## Densities of states near the Fermi level of crystals of three elements

The values in the table are computed ones: the densities of states near the Fermi level of 11 crystals of three elements, from PBEsol runs in Quantum ESPRESSO 7.5. The mean atomic mass in the table is not a result of the calculations but follows directly from the formula.

| crystal | DOS within 0.2 eV of the Fermi level (states/eV per atom) | mean atomic mass (u) |
|---|---|---|
| Sc3ZrN4 (Pm-3m) | 0.14 | 35.27 |
| ScAl2Sb3 (P-6m2) | 0.46 | 77.37 |
| Nb2CN (P-6m2) | 0.50 | 52.96 |
| In4Ag2Sn (I4mm) | 0.44 | 113.39 |
| Y2NiO4 (I4/mmm) | 0.24 | 42.93 |
| Cu2PdH2 (I4/mmm) | 0.23 | 47.11 |
| AgIrGe2 (Pmn2_1) | 0.33 | 111.34 |
| NbMoO5 (Amm2) | 0.29 | 38.41 |
| LaAl2Ni (Cmmm) | 0.78 | 62.89 |
| Al3InSb4 (Pm-3m) | 0.57 | 85.35 |
| LiCdCu2 (P6_3/mmc) | 0.31 | 61.61 |

Crystals with a higher mean atomic mass tend to have a higher density of states near the Fermi level as well, though this is not a strict rule. Compare In4Ag2Sn with LaAl2Ni. Although In4Ag2Sn has a higher mean atomic mass (113.39 u versus 62.89 u), its density of states near the Fermi level is lower (0.44 states/eV per atom versus 0.78 states/eV per atom).